### Lattice parameter b and maximum atomic spin moment of crystals of space group P2/m that contain boron

Below are lattice parameter b and maximum atomic spin moment of 14 crystals of space group P2/m that contain boron. All values were calculated with PBE in VASP.

```
crystal    b (Å)  max. spin moment of an atom (μB)
V11MnB6C2   3.01                               0.0
V9Cr3B8     3.00                               0.0
V11CrB8     3.01                               0.0
V9Mn3B8     3.02                               0.0
V11ReB8     3.02                               0.0
MnCoB8      2.95                               0.6
MnCrB8      2.89                               0.6
MnWB8       2.97                               0.7
MnMoB8      2.96                               0.7
V11CoB8     3.03                               1.2
Fe6W7B8     3.13                               1.3
V11FeB8     3.02                               1.5
Fe5Ru7B3    2.84                               2.7
Mn5Ir7B3    2.86                               3.6
```

Lattice parameter b and maximum atomic spin moment are not clearly related here.